For 13 films with (11-20) faces that contain carbon I ran PBE calculations in the unnamed code. The table shows the resulting density of states near the Fermi level and mean nearest-neighbour distance.

```
crystal           crystal structure                    film  DOS within 0.2 eV of the Fermi level (states/eV per atom)  mean nearest-neighbour distance (Å)
Ti3WC4(11-20)                  R-3m                   7.7 Å                                                        0.4                               2.0753
VSiC2(11-20)                   P3m1                   4.7 Å                                                        0.4                               1.8524
HfTi3CN3(11-20)                 R3m                   4.6 Å                                                        0.4                               2.0688
Ta3V2WC6(11-20)                   –   9 Å, W at the surface                                                        0.4                               2.1078
TaNbCN(11-20)                   R3m                   9.5 Å                                                        0.5                               2.1065
Ta3V2MoC6(11-20)                  –  9 Å, Mo at the surface                                                        0.5                               2.1101
TiNb3C2N2(11-20)              P-6m2                   6.1 Å                                                        0.5                               2.0587
HfNbW2C3(11-20)                 R3m                   6.3 Å                                                        0.5                               2.0749
HfNb2VC4(11-20)                 R3m                   4.7 Å                                                        0.6                               2.1212
TiWCN(11-20)                   P3m1                   8.7 Å                                                        0.6                               2.0875
In2CN(11-20)                   R-3m                   6.7 Å                                                        0.6                               2.2803
Nb4PC2S(11-20)                P-6m2                   8.3 Å                                                        0.6                               2.2452
TiTaAlC(11-20)                P-3m1                   4.6 Å                                                        0.7                               2.2447
```

I get the largest mean nearest-neighbour distance for In2CN(11-20), 2.2803 Å, and the smallest mean nearest-neighbour distance for VSiC2(11-20), 1.8524 Å. The mean nearest-neighbour distance and the density of states near the Fermi level follow each other fairly well: a larger mean nearest-neighbour distance mostly means a higher density of states near the Fermi level, with some exceptions. I'd point to Ta3V2WC6(11-20) and TiNb3C2N2(11-20) as one exception. The mean nearest-neighbour distance is 2.1078 Å for Ta3V2WC6(11-20) and 2.0587 Å for TiNb3C2N2(11-20), while the density of states near the Fermi level is 0.4 states/eV per atom for Ta3V2WC6(11-20) and 0.5 states/eV per atom for TiNb3C2N2(11-20), so the density of states near the Fermi level of Ta3V2WC6(11-20) is lower despite its larger mean nearest-neighbour distance. I find almost equal mean nearest-neighbour distance values for Ti3WC4(11-20) and TiWCN(11-20), 2.0753 Å and 2.0875 Å, but a clear gap in the density of states near the Fermi level, 0.4 states/eV per atom against 0.6 states/eV per atom.